# Crystals of space group P4_2/ncm: calculated density, lattice parameter a and minimum direct gap

This memo covers 6 crystals of space group P4_2/ncm. For each one the table gives the density, lattice parameter a and minimum direct gap, calculated with PBE+D3(BJ) in VASP.

| crystal | density (g/cm³) | a (Å) | minimum direct gap (eV) |
|---|---|---|---|
| LiH2N | 1.4 | 3.56 | 3.5 |
| KH2N | 1.8 | 4.96 | 2.6 |
| NaH2N | 1.8 | 4.31 | 2.6 |
| CuCl | 3.9 | 3.86 | 2.2 |
| AuCl | 7.8 | 4.28 | 1.9 |
| AuI | 8.6 | 4.27 | 1.7 |

Of all entries, KH2N shows the largest lattice parameter a (4.96 Å), while LiH2N shows the smallest lattice parameter a (3.56 Å). There is no consistent pattern linking lattice parameter a to density among these entries. I compared NaH2N and AuI: the lattice parameter a is 4.31 Å for NaH2N and 4.27 Å for AuI, nearly equal, while the density is 1.8 g/cm³ for NaH2N and 8.6 g/cm³ for AuI.